## Films that contain germanium: density of states near the Fermi level and work function

Below are 8 films that contain germanium. For each one, the table shows the density of states near the Fermi level and work function that come out of our LDA calculations in SIESTA. The geometry comes from another method: we relax each crystal structure with PBEsol before computing anything else.

\begin{tabular}{lrrrr}
\hline
crystal & crystal structure & film & DOS within 0.2 eV of the Fermi level (states/eV per atom) & work function (eV) \\
\hline
ZnGeAsP(11-20) & R3m & 5.9 Å & 0.3 & 5.290 \\
Ni4SiGe(100) & Pmn2\_1 & 5.6 Å & 0.7 & 4.983 \\
W3Si5Ge(010) & Fmm2 & 13.7 Å & 0.5 & 4.484 \\
PdPtSiGe(010) & P2\_1/m & 5.4 Å & 0.5 & 4.789 \\
ZrPtGe2(100) & Pmn2\_1 & 6.1 Å & 0.5 & 4.473 \\
NiPdGe2(100) & Pmn2\_1 & 7.0 Å & 0.5 & 4.660 \\
SiGe2C(11-20) & P3m1 & 3.5 Å & 0.1 & 4.557 \\
Pd2SiGe(010) & Pmc2\_1 & 6.2 Å & 0.5 & 4.465 \\
\hline
\end{tabular}

If we scan the work function column, ZnGeAsP(11-20) comes out on top and Pd2SiGe(010) ends up at the bottom. If we plot density of states near the Fermi level against work function for these crystals, we get no clear pattern.